For 11 films with (010) faces, we calculated the work function, density of states near the Fermi level and surface energy using LDA as implemented in GPAW, and the results are collected here.

```
crystal,crystal structure,film,work function (eV),DOS within 0.2 eV of the Fermi level (states/eV per atom),surface energy (J/m²)
WMo2(010),Cmmm,6.6 Å,5.062,0.84,3.51
Nb2AsP(010),Imm2,10.1 Å,4.802,0.54,2.90
NiPtSi2(010),Pmc2_1,17.2 Å,4.951,0.42,2.43
TiMoSi2(010),P2_1/m,7.9 Å,4.768,0.82,2.42
NiPdSiGe(010),Pmc2_1,11.8 Å,4.617,0.42,1.92
ZrTiSi4(010),Pmmn,7.2 Å,4.604,0.36,1.86
ZrAs2(010),Pnma,5.5 Å,4.689,0.49,1.58
PdPtSi2(010),P2_1/m,3.6 Å,5.087,0.65,1.52
Al5Cu2(010),P-1,17.0 Å,4.351,0.41,1.23
BaSrCuO3(010),Imm2,6.0 Å,3.469,0.34,1.11
LiMg2Sn(010),Cm,5.0 Å,3.632,0.50,0.67
```

Crystals with a higher density of states near the Fermi level tend to have a larger work function as well. Compare LiMg2Sn(010) and NiPtSi2(010): the density of states near the Fermi level is higher for LiMg2Sn(010) (0.50 states/eV per atom against 0.42 states/eV per atom), while the work function of LiMg2Sn(010) is smaller (3.632 eV against 4.951 eV).